Elastic constant C11, mean nearest-neighbour distance and elastic constant C44 of crystals that contain carbon

Below are calculated values of elastic constant C11, mean nearest-neighbour distance and elastic constant C44 for 14 crystals that contain carbon. The calculations used SevenNet-0 in SevenNet.

```
crystal	structure	C11 (GPa)	mean nearest-neighbour distance (Å)	C44 (GPa)
Ti4CN2	I4/mmm	573.7	2.0609	129.96
ZrTiCN	P4/mmm	414.1	2.2122	101.32
Nb2VCN2	P-3m1	413.9	2.1418	94.07
Si3Sn2C5	P3m1	326.0	1.9756	89.09
TaNbCN	P-6m2	424.2	2.2439	88.45
HfTaSiC	R3m	259.5	2.3502	88.28
TiMoCN	R3m	346.8	2.1242	69.96
ZrHfSeC	R3m	235.5	2.4423	63.32
HfTaVC2	R3m	349.5	2.1639	62.15
TaW3C2	P6_3/mmc	237.8	2.2747	32.91
Li3LaSeC	P3m1	118.2	2.3737	31.35
HfTiC	R3m	251.4	2.1779	21.30
TiNb2C	R-3m	263.2	2.3838	18.84
Zr2Hf2C	P4/mmm	256.1	2.4761	18.12
```

Sorting by elastic constant C44 roughly sorts by mean nearest-neighbour distance in the opposite direction. The match is not exact. Compare ZrTiCN with TiMoCN. The elastic constant C44 of ZrTiCN is higher, at 101.32 GPa versus 69.96 GPa. Its mean nearest-neighbour distance, at 2.2122 Å versus 2.1242 Å, is larger all the same. The mean nearest-neighbour distance ranges from 1.9756 Å for Si3Sn2C5 to 2.4761 Å for Zr2Hf2C.